Below you will find 12 crystals of space group Pm-3m. Their density and density of states near the Fermi level were calculated with WC, and SIESTA was the program used. The mean atomic mass in the table is not a calculated result. It follows directly from the chemical formula.

```
crystal	density (g/cm³)	DOS within 0.2 eV of the Fermi level (states/eV per atom)	mean atomic mass (u)
YB6	3.731	0.122	22.0
Ti3AlC	4.231	0.585	36.5
Ti3AlSi	3.478	0.819	39.7
AlFe3C	6.639	0.882	41.3
Ti3AlGe	4.031	0.947	48.6
LaSc3N	4.868	1.290	57.6
HfNb3N4	9.832	0.462	64.2
HfIn3N4	9.275	0.259	72.4
YGa6	4.144	0.635	72.5
Ge	6.158	0.464	72.6
Sb	6.947	0.478	121.8
Bi	10.261	0.561	209.0
```

One trend stands out: when the density is higher, the mean atomic mass is in most cases higher too. Not every pair follows it. Compare AlFe3C and YGa6: the density of AlFe3C is 6.639 g/cm³, that of YGa6 is 4.144 g/cm³, but for the mean atomic mass we find 41.3 u for AlFe3C and 72.5 u for YGa6, so the mean atomic mass of AlFe3C is lower. Compare the volumes per atom: 29.04 Å³ for YGa6 and 10.33 Å³ for AlFe3C. This explains why YGa6 is the less dense crystal even though its atoms are heavier, because density is mean atomic mass divided by volume per atom. Likewise, comparing HfNb3N4 and Ge shows that the tendency does not always hold. The density is higher for HfNb3N4 (9.832 g/cm³) than for Ge (6.158 g/cm³), but the mean atomic mass is lower for HfNb3N4 (64.2 u) than for Ge (72.6 u). Since density is mean atomic mass divided by volume per atom, heavier atoms can be outweighed by a larger volume. That is what happens for Ge: its volume per atom is 19.59 Å³, against 10.84 Å³ for HfNb3N4, so it ends up less dense despite its heavier atoms. On average, the density is 3.913 g/cm³ for the 3 crystals that contain titanium and 6.873 g/cm³ for the remaining ones. The highest density belongs to Bi, at 10.261 g/cm³. At the other end sits Ti3AlSi, whose density of 3.478 g/cm³ is the lowest in the table.